Computed values of maximum atomic spin moment and density of states near the Fermi level for point defects in crystals that contain oxygen

Listed below are the maximum atomic spin moment and density of states near the Fermi level of 6 point defects in crystals that contain oxygen. None of the values is taken from experiment: each was calculated with r2SCAN, with VASP 6.6.1 used for the runs.

| crystal | crystal structure | defect | max. spin moment of an atom (μB) | DOS within 0.4 eV of the Fermi level (states/eV per atom) |
|---|---|---|---|---|
| Ti2O3 | R-3c | Mn-doped, cell of 40 atoms | 4.314 | 0.4 |
| Mg3CuO4 | Pm-3m | Fe-doped, cell of 32 atoms | 3.964 | 0.2 |
| ScMnAsO | P4/nmm | O vacancy, cell of 31 atoms | 3.633 | 0.5 |
| BaCoO3 | P6_3/mmc | Co vacancy, cell of 29 atoms | 1.385 | 0.4 |
| CaRuPb2O6 | R-3 | Pb vacancy, cell of 29 atoms | 1.373 | 0.3 |
| Cu4O3 | I4_1/amd | Cl-doped, cell of 28 atoms | 0.576 | 0.3 |

The maximum atomic spin moment ranges from 0.576 μB for Cl-doped Cu4O3 to 4.314 μB for Mn-doped Ti2O3. The maximum atomic spin moment and the density of states near the Fermi level appear to vary independently of each other in this set.